**Point defects in crystals that contain arsenic: distance to the site's neighbours and substitution energy**

The values in the table are computed ones: the distance to the site's neighbours and substitution energy of 7 point defects in crystals that contain arsenic, from HSE06 runs in VASP.

\begin{tabular}{lrrrr}
\hline
crystal & crystal structure & defect & mean distance to neighbours (Å) & substitution energy (eV) \\
\hline
Zn2Si2As3P & C2 & S-doped, cell of 32 atoms & 2.412 & 1.0 \\
CdGeAs2 & I-42d & Al-doped, cell of 40 atoms & 2.447 & -0.3 \\
AlInAs2 & P3m1 & Mg-doped, cell of 36 atoms & 2.599 & 0.7 \\
AlAs & zinc blende & Bi-doped, cell of 54 atoms & 2.637 & 1.7 \\
AlCdAsSe & R3m & Hg-doped, cell of 28 atoms & 2.665 & 2.6 \\
Mg2Si2AsP3 & C2 & Te-doped, cell of 64 atoms & 2.706 & 1.2 \\
Ba2MgAs2 & Cmc2\_1 & Rb-doped, cell of 30 atoms & 3.425 & 2.8 \\
\hline
\end{tabular}

A higher substitution energy is usually found in the crystals with a larger distance to the site's neighbours, although not in every case. Compare Al-doped CdGeAs2 with S-doped Zn2Si2As3P. Although Al-doped CdGeAs2 has a larger distance to the site's neighbours (2.447 Å versus 2.412 Å), its substitution energy is lower (-0.3 eV versus 1.0 eV). A similar distance to the site's neighbours does not mean a similar substitution energy. S-doped Zn2Si2As3P and Al-doped CdGeAs2 have 2.412 Å and 2.447 Å for the distance to the site's neighbours, but 1.0 eV and -0.3 eV for the substitution energy. In the substitution energy column the two ends are Rb-doped Ba2MgAs2 and Al-doped CdGeAs2: Rb-doped Ba2MgAs2 has the highest substitution energy with 2.8 eV, and Al-doped CdGeAs2 the lowest substitution energy with -0.3 eV.